**Volume per atom and minimum direct gap for a set of crystals of space group P3m1**

With optB88-vdW+U in VASP 6.6.1, the volume per atom and minimum direct gap were calculated for 7 crystals of space group P3m1. The table collects the results. Unlike the other columns, the mean atomic mass was not calculated but taken from the formula.

```
crystal       volume per atom (Å³)  mean atomic mass (u)  minimum direct gap (eV)
MgZn3SeS3                   20.963                    49                     1.96
Zn3CdSeS3                   21.674                    60                     1.55
Zn2Be2Te2SeS                22.268                    64                     1.11
Zn3TeS2                     22.560                    65                     0.35
Zn3HgSeS3                   21.843                    71                     0.85
Zn2Cd2Te2SeS                28.256                    90                     0.59
Zn2Pb2Te2SeS                33.167                   114                     1.26
```

At the top end of the volume per atom range stands Zn2Pb2Te2SeS with 33.167 Å³. The bottom end is MgZn3SeS3 with 20.963 Å³. Across the table, a higher mean atomic mass is mostly found in crystals whose volume per atom is larger. One exception is Zn2Be2Te2SeS: its volume per atom is larger than that of Zn3HgSeS3 (22.268 Å³ against 21.843 Å³), yet its mean atomic mass is lower, at 64 u against 71 u. The 4 crystals that contain tellurium have a mean volume per atom of 26.563 Å³. For the others, the mean is 21.493 Å³.